Calculated Fermi velocities of crystals of space group P6_3/mmc

Calculations with PBE+D3(BJ) in VASP supplied the Fermi velocities shown below for 6 crystals of space group P6_3/mmc. Do not count the mean atomic mass among the results. You can work it out from the formula.

| crystal | mean atomic mass (u) | mean Fermi velocity (×10⁵ m/s) |
|---|---|---|
| Al | 26.98 | 12.972 |
| GaS | 50.89 | 6.653 |
| InS | 73.44 | 5.692 |
| InSe | 96.90 | 6.042 |
| SbTe | 124.68 | 5.143 |
| BiI | 167.94 | 4.657 |

A rough rule holds in this set. A higher mean atomic mass tends to come with a lower Fermi velocity. Treat it as a tendency only. The trend does not hold for every pair. Compare InSe with InS. The mean atomic mass of InSe is 96.90 u, that of InS is 73.44 u. But the Fermi velocity of InSe is higher, at 6.042 ×10⁵ m/s against 5.692 ×10⁵ m/s. For Al the Fermi velocity is 12.972 ×10⁵ m/s. No crystal in the table goes above that. For BiI it is 4.657 ×10⁵ m/s, and none goes below.